## Calculated Young's modulus and mean nearest-neighbour distance of crystals of four elements

Using the unnamed code with PBE, we computed Young's modulus and mean nearest-neighbour distance for 16 crystals of four elements. The values follow.

| crystal | Young's modulus (GPa) | mean nearest-neighbour distance (Å) |
|---|---|---|
| Y2ScBN4 (I4/mmm) | 202 | 1.9641 |
| NaLiSc2Te4 (P4/mmm) | 64 | 2.9253 |
| ZnCd3Se3S (Pm) | 48 | 2.5307 |
| CaSn2PbO6 (P4/mmm) | 204 | 2.2062 |
| HfTiSi2Ge2 (F222) | 225 | 2.6433 |
| Si2Ge2PbC (P3m1) | 43 | 2.2886 |
| K3PSe2S2 (Fmm2) | 19 | 2.5250 |
| RbLuSO (R3m) | 85 | 2.6148 |
| BaCa3Cl4F4 (I4mm) | 39 | 2.6116 |
| KSn2BiO6 (Fm-3m) | 203 | 2.2160 |
| GdPdRuSi2 (I-4m2) | 210 | 2.5692 |
| Ca2MgGe2Pb (P-4m2) | 33 | 3.0076 |
| RbKNiO2 (Cmcm) | 33 | 2.1480 |
| ScPb2SbO6 (P4/mmm) | 197 | 2.1813 |
| La2FeCoSi2 (P-4m2) | 97 | 2.5658 |
| ZnHgSiSe4 (I-4) | 43 | 2.3914 |

The largest mean nearest-neighbour distance belongs to Ca2MgGe2Pb (3.0076 Å), the smallest to Y2ScBN4 (1.9641 Å). Across these crystals, the mean nearest-neighbour distance says little about the Young's modulus. HfTiSi2Ge2 and RbLuSO have nearly the same mean nearest-neighbour distance (2.6433 Å, 2.6148 Å) but clearly different Young's moduli (225 GPa, 85 GPa). Calculations of this kind do not show whether all of these crystals can be made, and some exist only on paper.